### Computed maximum atomic spin moment and gap between filled and empty levels for a set of point defects in crystals that contain gallium

We calculated the maximum atomic spin moment and gap between filled and empty levels of 6 point defects in crystals that contain gallium with PBE as implemented in GPAW 26.7.0, and the values are collected in the table. Structural relaxation had been carried out beforehand with r2SCAN, and those structures were used without change.

| crystal | crystal structure | defect | max. spin moment of an atom (μB) | gap between filled and empty levels (eV) |
|---|---|---|---|---|
| InGaZnO4 | R3m | Ga vacancy, cell of 27 atoms | 0.3 | 0.000 |
| GaN | wurtzite | Fe-doped, cell of 48 atoms | 3.7 | 1.166 |
| Al2GaInN4 | I-4 | Ga vacancy, cell of 39 atoms | 0.2 | 0.246 |
| Al2GaF9 | Cmmm | S-doped, cell of 24 atoms | 0.5 | 0.406 |
| Ga6Se5S | – | As-doped, sheet, cell of 36 atoms | 0.2 | 0.134 |
| Sc2GaIn2N5 | Cm | C-doped, cell of 30 atoms | 0.1 | 0.000 |

The maximum atomic spin moment tended to be larger where the gap between filled and empty levels was larger, with some exceptions. An exception was the Ga vacancy in Al2GaInN4, whose gap between filled and empty levels of 0.246 eV exceeded the 0.000 eV of the Ga vacancy in InGaZnO4, while its maximum atomic spin moment of 0.2 μB was smaller than the 0.3 μB of the Ga vacancy in InGaZnO4. The mean gap between filled and empty levels was 0.082 eV among the 3 crystals that contain indium and 0.569 eV among those that did not.